## Crystals of space group P3m1: calculated density, minimum direct gap and mean nearest-neighbour distance

For 11 crystals of space group P3m1, the density, minimum direct gap and mean nearest-neighbour distance were calculated with VASP 6.6.1 at the r2SCAN+D3(BJ) level. The results are given in the table. The mean atomic mass was determined from the formula of each crystal, not from the calculations.

| crystal | density (g/cm³) | mean atomic mass (u) | minimum direct gap (eV) | mean nearest-neighbour distance (Å) |
|---|---|---|---|---|
| TiPBr | 4.0 | 53 | 1.498 | 2.4895 |
| Ti2Sn2SeS7 | 4.1 | 53 | 0.339 | 2.5082 |
| Zn3In2S6 | 4.4 | 56 | 0.355 | 2.3655 |
| GaInS2 | 4.3 | 62 | 1.486 | 2.4278 |
| Ga6In2Se5S3 | 4.8 | 71 | 1.132 | 2.4556 |
| GaInAsP | 5.0 | 73 | 0.573 | 2.4562 |
| MgZnTe2 | 4.7 | 86 | 1.894 | 2.6732 |
| Hf2Se3S | 7.1 | 104 | 1.609 | 2.6197 |
| Bi5AsTe5Se4 | 7.4 | 138 | 0.266 | 2.9604 |
| BiSbTe3 | 7.0 | 143 | 0.425 | 3.0638 |
| PbI2 | 5.9 | 154 | 2.650 | 3.2418 |

The mean nearest-neighbour distance ranges from 2.3655 Å for Zn3In2S6 to 3.2418 Å for PbI2. A larger mean nearest-neighbour distance is, in most cases, accompanied by a higher mean atomic mass. Ti2Sn2SeS7 goes against this: its mean nearest-neighbour distance is larger than that of Ga6In2Se5S3 (2.5082 Å against 2.4556 Å), yet its mean atomic mass is lower (53 u against 71 u).